# Computed density, formation energy and band gap for crystals of space group I-42d

The table collects r2SCAN+rVV10 results from the unnamed code for the density, formation energy and band gap of 14 crystals of space group I-42d.

```
crystal,density (g/cm³),formation energy (eV/atom),band gap (eV)
AgPN2,6.3,-0.228,2.363
CuPN2,5.4,-0.327,2.100
HgZnTe2,6.9,-0.341,0.589
MgGeAs2,4.2,-0.345,1.255
MgSiAs2,3.6,-0.409,1.447
MgSiP2,2.3,-0.518,1.540
MgZnTe2,4.7,-0.764,2.441
MgCdTe2,4.8,-0.768,2.117
NaPN2,3.2,-0.856,5.281
LiInS2,3.4,-1.182,2.694
LiGaS2,3.0,-1.249,3.635
LiAlS2,2.1,-1.529,3.930
ScAlN2,3.4,-1.704,3.113
LiYS2,2.6,-1.938,3.251
```

Of all crystals listed, HgZnTe2 shows the highest density, at 6.9 g/cm³, while LiAlS2 shows the lowest, at 2.1 g/cm³. A higher formation energy largely goes together with a higher density, though not for every pair of crystals. The tendency does not hold for MgSiP2 and ScAlN2. With a formation energy of -0.518 eV/atom, MgSiP2 exceeds ScAlN2 (-1.704 eV/atom) in this respect, but its density of 2.3 g/cm³ is lower than that of ScAlN2, which is 3.4 g/cm³. HgZnTe2 and MgGeAs2 have nearly the same formation energy (-0.341 eV/atom and -0.345 eV/atom), but their density differs clearly (6.9 g/cm³ against 4.2 g/cm³). Separating the 3 crystals that contain tellurium from the rest gives mean values of density of 5.5 g/cm³ and 3.6 g/cm³, respectively. In the series LiAlS2 2.1 g/cm³, LiGaS2 3.0 g/cm³, LiInS2 3.4 g/cm³, where only one element moves down its group, the density rises at every step.